For 16 crystals of space group Fm-3m that contain oxygen, the table gives the density and mean nearest-neighbour distance. These values come from calculations with PET-OMat-S, carried out in UPET 0.3.1. The mean atomic mass in the table is taken from the formula rather than from the calculations.

```
crystal    density (g/cm³)  mean atomic mass (u)  mean nearest-neighbour distance (Å)
NaLaHf2O6             7.38                    61                                 2.22
Ba2ZrFeO6             6.10                    52                                 2.21
Ba2TaFeO6             7.32                    61                                 2.20
Sr2CaWO6              5.61                    50                                 2.18
ZrFePb2O6             8.09                    66                                 2.17
Ba2MgIrO6             7.14                    59                                 2.17
Sr2PdWO6              6.79                    56                                 2.15
Sr2ZrFeO6             5.29                    42                                 2.15
BaCaTi2O6             4.91                    37                                 2.15
Ca2ZrFeO6             4.27                    32                                 2.12
Sr2TaAlO6             6.55                    48                                 2.11
Y2AlBiO6              6.26                    51                                 2.10
TiAlBi2O6             8.35                    59                                 2.09
Li2NbVO6              3.65                    25                                 2.06
Y2ScAlO6              5.00                    35                                 2.04
LaScAl2O6             5.32                    33                                 2.02
```

The mean atomic mass and the mean nearest-neighbour distance tend to move together. A higher mean atomic mass usually comes with a larger mean nearest-neighbour distance, but not in every case. One exception is TiAlBi2O6 compared with Sr2ZrFeO6. Although the mean atomic mass of TiAlBi2O6 is higher, at 59 u against 42 u, its mean nearest-neighbour distance of 2.09 Å is smaller than the 2.15 Å of Sr2ZrFeO6. With one element exchanged for its heavier group partner each time, the mean nearest-neighbour distance goes up throughout: Ca2ZrFeO6 2.12 Å, Sr2ZrFeO6 2.15 Å, Ba2ZrFeO6 2.21 Å. Of all the crystals listed, NaLaHf2O6 has the largest mean nearest-neighbour distance (2.22 Å) and LaScAl2O6 the smallest (2.02 Å).